# On the elastic constant C12, electronic permittivity and elastic constant C11 of crystals that contain yttrium

The table lists the elastic constant C12, electronic permittivity and elastic constant C11 of 18 crystals that contain yttrium, calculated with PBE in the unnamed plane-wave code.

| crystal | structure | C12 (GPa) | electronic relative permittivity | C11 (GPa) |
|---|---|---|---|---|
| YAlInN3 | P3m1 | 137 | 8.4 | 303 |
| Y2ScGaN4 | R-3m | 124 | 10.0 | 309 |
| YAl2N3 | P-3m1 | 132 | 7.6 | 372 |
| LuYSe2F2 | R-3m | 43 | 5.6 | 122 |
| KYS2 | R-3m | 24 | 4.8 | 91 |
| YScAlN3 | P3m1 | 127 | 9.3 | 349 |
| YGaN2 | P-4m2 | 61 | 7.1 | 210 |
| LiYTe2 | R3m | 17 | 5.3 | 29 |
| YSc3InN5 | R3m | 101 | 10.4 | 359 |
| Y2ScAlN4 | R-3m | 123 | 9.9 | 325 |
| Y2Sc3GaN6 | R3 | 152 | 6.9 | 208 |
| YAlP2 | P3m1 | 40 | 8.6 | 84 |
| YSc2GaN4 | R3m | 125 | 10.1 | 342 |
| YScInN3 | P3m1 | 103 | 9.3 | 328 |
| Y3ZnTlP4 | P-43m | 30 | 8.4 | 60 |
| Y2ScInN4 | R-3m | 99 | 9.6 | 324 |
| Y3In2N5 | R-3m | 98 | 9.1 | 303 |
| YSc2InN4 | R3m | 102 | 9.8 | 346 |

The elastic constant C11 and the electronic permittivity mostly rise together: crystals with a higher elastic constant C11 usually show a higher electronic permittivity. YAl2N3 and Y2ScGaN4 depart from this pattern. The elastic constant C11 is higher for YAl2N3 (372 GPa) than for Y2ScGaN4 (309 GPa), yet the electronic permittivity of YAl2N3, at 7.6, is lower than the 10.0 found for Y2ScGaN4. Likewise, YGaN2 has the higher elastic constant C11 when compared with YAlP2 (210 GPa against 84 GPa), but the electronic permittivity of YGaN2, 7.1, is lower than that of YAlP2, 8.6. The electronic permittivity ranges from 4.8 for KYS2 to 10.4 for YSc3InN5.